**Computed mean nearest-neighbour distance and band gap for a set of crystals of space group P2_12_12_1 that contain hydrogen**

For 6 crystals of space group P2_12_12_1 that contain hydrogen, we report the mean nearest-neighbour distance and band gap as obtained from calculations with rev-vdW-DF2, run in VASP 6.6.1. No calculation is needed for the mean atomic mass, which is obtained from the composition given by the formula.

| crystal | mean atomic mass (u) | mean nearest-neighbour distance (Å) | band gap (eV) |
|---|---|---|---|
| TeH2O4 | 28 | 1.34 | 1.5 |
| GeH2 | 25 | 1.67 | 1.1 |
| H2SeO4 | 21 | 1.27 | 3.2 |
| PHF2 | 17 | 1.53 | 3.3 |
| GeH4 | 15 | 1.54 | 5.6 |
| H2SO4 | 14 | 1.21 | 6.0 |

Looking at the band gap and the mean atomic mass side by side, one tends to fall as the other rises: a larger band gap mostly comes with a lower mean atomic mass. Set against GeH2, TeH2O4 breaks the pattern: with 1.5 eV its band gap is larger than the 1.1 eV of GeH2, but with 28 u its mean atomic mass is higher than the 25 u of GeH2. Among the crystals listed, the largest band gap belongs to H2SO4 (6.0 eV) and the smallest band gap to GeH2 (1.1 eV).